## Computed maximum atomic spin moment and maximum gap near the Fermi level for point defects in crystals that contain magnesium

The following table gives maximum atomic spin moment and maximum gap near the Fermi level for 9 point defects in crystals that contain magnesium. The values were obtained with PBE+D3, as implemented in SIESTA. Structural relaxation was done separately, with PBE, before these calculations.

| crystal | crystal structure | defect | max. spin moment of an atom (μB) | max. gap near the Fermi level (eV) |
|---|---|---|---|---|
| MgTe | wurtzite | Bi-doped, −0.5% biaxial strain in the (0001) plane, cell of 36 atoms | 0.51 | 1.793 |
| MgSe | rock salt | P-doped, cell of 54 atoms | 0.35 | 1.649 |
| MgZnCdO3 | Cm | Cd vacancy (site 1 of 2), cell of 35 atoms | 0.41 | 0.963 |
| Mg4ZnO5 | R-3m | N-doped, cell of 40 atoms | 0.55 | 2.519 |
| MgZn2CdO4 | R3m | 6.25% N, +0.75% biaxial strain in the (0001) plane | 0.48 | 0.387 |
| Mg2Zn3O5 | R3m | Zn vacancy (site 1 of 3), cell of 29 atoms | 0.41 | 1.416 |
| Mg2Zn5O7 | R3m | Zn vacancy (site 1 of 5), cell of 41 atoms | 0.42 | 1.130 |
| MgZnO2 | Pm | 6.25% N | 0.64 | 1.048 |
| Mg4SiGeO8 | P3m1 | 12.5% Ag | 0.45 | 2.231 |

In this set, MgZn2CdO4 with 6.25% N has the smallest maximum gap near the Fermi level, 0.387 eV, and N-doped Mg4ZnO5 the largest, 2.519 eV. For these crystals, the maximum atomic spin moment and the maximum gap near the Fermi level appear unrelated. Averaged over the 6 crystals that contain zinc, the maximum gap near the Fermi level is 1.244 eV, compared with 1.891 eV for the rest.